## Results for crystals of three elements: shear modulus, bulk modulus and formation energy

This section reports shear modulus, bulk modulus and formation energy of 6 crystals of three elements, computed with PBE in Quantum ESPRESSO.

\begin{tabular}{lrrrr}
\hline
crystal & structure & shear modulus (GPa) & bulk modulus (GPa) & formation energy (eV/atom) \\
\hline
Hf3TiO8 & P-43m & 53 & 221 & -3.38 \\
Rb2WI6 & Fm-3m & 4 & 9 & -0.80 \\
AlInS3 & R3c & 36 & 81 & -0.76 \\
VFeSb & half-Heusler & 59 & 160 & -0.19 \\
Si4GeC5 & I-4m2 & 177 & 205 & -0.13 \\
Si4GeC3 & P-43m & 109 & 153 & 0.21 \\
\hline
\end{tabular}

- Crystals with a higher shear modulus tend to have a higher formation energy as well, though not in every case.
- The tendency does not hold for Hf3TiO8 compared with Rb2WI6. With a higher shear modulus (53 GPa, against 4 GPa for Rb2WI6), Hf3TiO8 has a lower formation energy, -3.38 eV/atom against -0.80 eV/atom.
- The formation energy ranges from -3.38 eV/atom for Hf3TiO8 to 0.21 eV/atom for Si4GeC3.